**Computed lattice parameter b and volume per atom across crystals of space group P2/m that contain selenium**

The lattice parameter b and volume per atom of 9 crystals of space group P2/m that contain selenium follow, all computed in SIESTA with optB88-vdW.

```
crystal     b (Å)  volume per atom (Å³)
Pb4TeSeS2   4.397                  30.1
Bi4TeSe2S3  4.201                  29.1
WSnSe4      3.655                  25.2
SnSeS       3.851                  25.2
ZrSeS       3.731                  24.2
HfSeS       3.700                  23.8
PtWSe4      3.602                  22.7
GeSeS       3.596                  22.0
TiSeS       3.483                  20.8
```

Sorting by lattice parameter b roughly sorts by volume per atom too: the larger the lattice parameter b, the larger the volume per atom, on the whole. Compare ZrSeS with WSnSe4: the lattice parameter b of ZrSeS is larger at 3.731 Å (against 3.655 Å), but its volume per atom of 24.2 Å³ is smaller than the 25.2 Å³ of WSnSe4. Going down the group, the volume per atom does not change in one direction: TiSeS 20.8 Å³, ZrSeS 24.2 Å³, HfSeS 23.8 Å³. The volume per atom is largest for Pb4TeSeS2, at 30.1 Å³, and smallest for TiSeS, at 20.8 Å³.